# Calculated surface energy, net spin moment per atom, density of states near the Fermi level and work function, films that contain nickel

Below are surface energy, net spin moment per atom, density of states near the Fermi level and work function for 10 films that contain nickel. All numbers come from our own PBE calculations in Quantum ESPRESSO.

```
crystal,crystal structure,film,surface energy (J/m²),net moment per atom (μB),DOS within 0.2 eV of the Fermi level (states/eV per atom),work function (eV)
FeNi2Pt(11-20),P-6m2,5.3 Å,2.0,1.155,1.2,4.628
MnAlNiSi(110),F-43m,8.0 Å,1.2,0.360,0.4,4.588
Fe2Ni3(110),I4/mmm,7.1 Å,2.3,1.519,1.1,4.614
FeNiPt2(110),P4/mmm,3.8 Å,2.1,1.258,1.3,5.149
Ni3Pd2(100),C2/m,7.4 Å,1.9,0.614,1.7,4.881
NiPt(11-20),WC type,9.5 Å,1.9,0.575,1.6,4.939
GaNi3(111),Cu3Au type,6.2 Å,1.6,0.228,1.1,4.803
Ni2Pt(100),Immm,6.7 Å,2.1,0.648,1.6,4.686
Fe2Ni9Pt(0001),P-3m1,12.4 Å,2.1,1.013,1.1,5.046
FeCoNi(001),P2/m,6.1 Å,2.4,1.771,1.1,4.989
```

FeCoNi(001) has the largest net spin moment per atom in the table, at 1.771 μB, and GaNi3(111) the smallest, at 0.228 μB. The table shows the net spin moment per atom mostly following the surface energy: higher surface energy, larger net spin moment per atom. Not every pair follows the pattern. For Ni2Pt(100) and FeNi2Pt(11-20), the surface energies are 2.1 J/m² and 2.0 J/m², so Ni2Pt(100) has the higher surface energy, yet the net spin moments per atom are 0.648 μB and 1.155 μB, and the net spin moment per atom of Ni2Pt(100) is the smaller one. Mean net spin moment per atom: 1.343 μB for the 5 crystals that contain iron, 0.485 μB for all others.